Calculated change in volume per atom and distance to the site's neighbours of point defects in crystals that contain selenium

Calculations with PBE in VASP supplied the change in volume per atom and distance to the site's neighbours shown below for 14 point defects in crystals that contain selenium.

| crystal | crystal structure | defect | change in volume (%) | mean distance to neighbours (Å) |
|---|---|---|---|---|
| YHSe | P-6m2 | N-doped, cell of 24 atoms | −3.7 | 2.85 |
| Li4PbSe2I2 | P4/mmm | Te-doped, cell of 36 atoms | −1.2 | 2.85 |
| Mg2Cd2Te3Se | Amm2 | P-doped, cell of 32 atoms | −0.8 | 2.55 |
| BaPbSeS | R3m | K-doped, cell of 28 atoms | −0.8 | 3.30 |
| Pb8Te7Se | C2/m | 6.25% Sb | −0.5 | 3.15 |
| Zn5SeS4 | R3m | 20% Li | −0.2 | 2.55 |
| AlAgSeS | R3m | As-doped, +3% biaxial strain in the (0001) plane, cell of 28 atoms | 0.2 | 2.55 |
| Hg2SeS | P3m1 | Cl-doped, cell of 36 atoms | 1.0 | 2.98 |
| CrAgSe2 | R3m | Cl-doped, cell of 28 atoms | 1.3 | 2.99 |
| Cd2SeS | R3m | Sb-doped, cell of 28 atoms | 1.4 | 2.77 |
| AlAgSe2 | I-42d | Hg-doped, cell of 32 atoms | 1.8 | 2.67 |
| Zn4Te3Se | R3m | I-doped, cell of 32 atoms | 2.1 | 2.90 |
| Mn3CdSe4 | P3m1 | 25% Bi, +2.4% biaxial strain in the (0001) plane | 5.2 | 2.81 |
| NaLiCu2Se2 | P4mm | 25% Br | 19.1 | 3.39 |

The values give no sign of a systematic link between the distance to the site's neighbours and the change in volume per atom.